Maximum gap near the Fermi level and distance to the site's neighbours for a set of point defects in crystals that contain sulfur

Table entries give the maximum gap near the Fermi level and distance to the site's neighbours for 12 point defects in crystals that contain sulfur. These values come from PBEsol calculations carried out in Quantum ESPRESSO.

```
crystal     crystal structure                                              defect  max. gap near the Fermi level (eV)  mean distance to neighbours (Å)
AlPbS2F                P4/mmm                                               25% O                               0.540                           1.7818
Mg2Zn2Se3S               P3m1                           N-doped, cell of 32 atoms                               1.799                           2.0091
VBS4                      I-4                          Ge-doped, cell of 30 atoms                               0.629                           2.2483
Cd3HgS4                 P-43m                          Ga-doped, cell of 32 atoms                               0.585                           2.3229
BPS4                      I-4                          Ge-doped, cell of 30 atoms                               1.653                           2.3708
Tl3AsS3                   R3m                          Te-doped, cell of 28 atoms                               0.553                           2.4197
MnS                      R-3m                          Cu-doped, cell of 28 atoms                               0.237                           2.4687
Cd5Se2S3                I-4m2                                              20% Ag                               0.370                           2.4982
CdS                      Imm2  6.25% As, +0.75% biaxial strain in the (110) plane                               0.674                           2.5709
TaCu3S4                 P-43m                          Sb-doped, cell of 32 atoms                               1.467                           2.6189
Hf4S7O                     P1                                            7.14% Cl                               1.102                           2.6371
AlInS3               P6_3/mmc                                              25% Sn                               0.634                           2.6937
```

The maximum gap near the Fermi level and the distance to the site's neighbours appear to vary independently of each other within this set.